# Table of crystals that contain aluminium with computed density, mean nearest-neighbour distance and band gap

For 10 crystals that contain aluminium, we calculated density, mean nearest-neighbour distance and band gap with r2SCAN+D4 as implemented in the unnamed code, and the results are collected below. The formula alone gives the mean atomic mass, so that column does not depend on the calculations.

| crystal | structure | density (g/cm³) | mean nearest-neighbour distance (Å) | mean atomic mass (u) | band gap (eV) |
|---|---|---|---|---|---|
| La2AlInO6 | R-3 | 6.93 | 2.03 | 52 | 4.975 |
| AlGaO3 | R32 | 5.34 | 1.89 | 29 | 5.047 |
| Al3InSe4 | P1 | 3.94 | 2.46 | 64 | 1.653 |
| AlB2N3 | P-6m2 | 2.27 | 1.58 | 15 | 0.000 |
| Al2GaSbAs2 | P3m1 | 4.43 | 2.48 | 66 | 0.437 |
| Al6AsPN4 | P3m1 | 3.34 | 1.98 | 27 | 0.000 |
| GaAlAs2 | R3m | 4.53 | 2.45 | 62 | 1.406 |
| AlB2Sb3 | P-6m2 | 5.00 | 2.24 | 69 | 0.000 |
| Al2InSb2As | Cm | 4.73 | 2.56 | 81 | 1.044 |
| Zn2AlInO5 | P6_3/mmc | 5.78 | 1.94 | 39 | 2.172 |

If you compare crystals two at a time, the one with the higher density mostly also has the larger band gap. Look at AlB2Sb3 and Al3InSe4 to see that the rule is not strict: AlB2Sb3 has a higher density (5.00 g/cm³ against 3.94 g/cm³), but a smaller band gap (0.000 eV against 1.653 eV). If we split the table, the 3 crystals that contain oxygen average 6.02 g/cm³ in density, the remaining ones 4.03 g/cm³. Of all entries, La2AlInO6 has the highest density, at 6.93 g/cm³, and AlB2N3 the lowest, at 2.27 g/cm³.